Using PBEsol+D3 in SIESTA, we calculate the formation energy, volume per atom and minimum direct gap for each of 7 crystals of space group R3m. The table shows the values.

```
crystal   formation energy (eV/atom)  volume per atom (Å³)  minimum direct gap (eV)
Si4GeC5                       -0.119                  10.7                      3.2
Zn5Se2S3                      -0.692                  20.3                      1.7
Ga4Se3S                       -0.625                  23.5                      0.9
InSbSe3                       -0.434                  25.1                      0.6
Al4Se3S                       -0.748                  23.7                      2.2
In4Se3S                       -0.549                  28.0                      0.3
Al2O3                         -3.064                   9.1                      4.2
```

Crystals with a larger minimum direct gap mostly have a smaller volume per atom. Al4Se3S and Zn5Se2S3 go against this tendency. The minimum direct gap of Al4Se3S is larger (2.2 eV against 1.7 eV), yet its volume per atom is larger (23.7 Å³ against 20.3 Å³).

Averaged over the 4 crystals that contain sulfur, the minimum direct gap is 1.3 eV, against 2.7 eV for the remaining crystals. In4Se3S gives the smallest minimum direct gap we find in this table, 0.3 eV, while Al2O3 gives the largest minimum direct gap, 4.2 eV.